Below are the electronic permittivity, birefringence, density and volume per atom of 12 crystals that contain zinc, all computed with PBEsol using the unnamed code.

\begin{tabular}{lrrrr}
\hline
crystal & electronic relative permittivity & birefringence, extraordinary less ordinary index & density (g/cm³) & volume per atom (Å³) \\
\hline
MgZn3SiSnO8 (R3m) & 4.332 & 0.023 & 5.6 & 10.6 \\
Zn4SiGe3O12 (R3) & 4.621 & -0.023 & 6.3 & 9.3 \\
ZrTiZn2O6 (R3) & 5.682 & -0.071 & 5.6 & 10.9 \\
ZnS (P6\_3mc) & 6.084 & 0.013 & 4.2 & 19.2 \\
ZnGa2GeN4 (I-42m) & 6.104 & 0.009 & 6.1 & 11.3 \\
Zn2AlAgS4 (I-42m) & 6.189 & -0.022 & 4.1 & 19.9 \\
Mg3ZnTe4 (P-43m) & 6.340 & 0.000 & 4.2 & 32.0 \\
ZnBeSe2 (P-4m2) & 6.703 & 0.019 & 4.9 & 19.5 \\
Zn2SeS (I-42d) & 6.741 & 0.004 & 4.8 & 20.7 \\
Zn2GaAgS4 (I-42m) & 6.787 & -0.015 & 4.5 & 20.1 \\
ZnSe (P4\_2/mnm) & 6.909 & 0.008 & 5.1 & 23.5 \\
ZnAlGaSe4 (I-4) & 7.249 & 0.026 & 4.8 & 23.5 \\
\hline
\end{tabular}

Volume per atom and electronic permittivity mostly rise together: a larger volume per atom usually means a higher electronic permittivity. Not all crystals follow this. Mg3ZnTe4 has a larger volume per atom than Zn2GaAgS4 (32.0 Å³ against 20.1 Å³) but a lower electronic permittivity (6.340 against 6.787).